### The elastic constant C44, Poisson's ratio, transverse speed of sound and formation energy of crystals that contain tantalum

For 8 crystals that contain tantalum, we collect here the elastic constant C44, Poisson's ratio, transverse speed of sound and formation energy as calculated with PET-OMat-S using UPET 0.3.1.

```
crystal          C44 (GPa)  Poisson's ratio  transverse speed of sound (km/s)  formation energy (eV/atom)
TaNbMoP3 (P3m1)        182           0.2370                              3.88                       −0.85
ZrTaNbN3 (P3m1)        160           0.3609                              2.94                       −1.23
TaVIr2 (P4/mmm)        135           0.3005                              2.65                       −0.55
Ta2Co9Mo (R-3m)        104           0.2768                              3.18                       −0.18
TaW2Mo (P4/mmm)         84           0.3322                              2.45                       −0.07
TaC (WC type)           78           0.2994                              3.03                       −0.23
Ta2Ni (I4/mcm)          72           0.3438                              2.18                       −0.24
Ta6AlNi (Pm-3)          58           0.2982                              2.38                       −0.12
```

There is a general trend for the elastic constant C44 to be lower where the formation energy is higher. Ta2Co9Mo does not fit this tendency: its formation energy is higher than that of Ta2Ni (−0.18 eV/atom against −0.24 eV/atom), yet its elastic constant C44 is higher (104 GPa against 72 GPa). At one end of the range sits TaW2Mo, with a formation energy of −0.07 eV/atom. At the other end is ZrTaNbN3, with −1.23 eV/atom.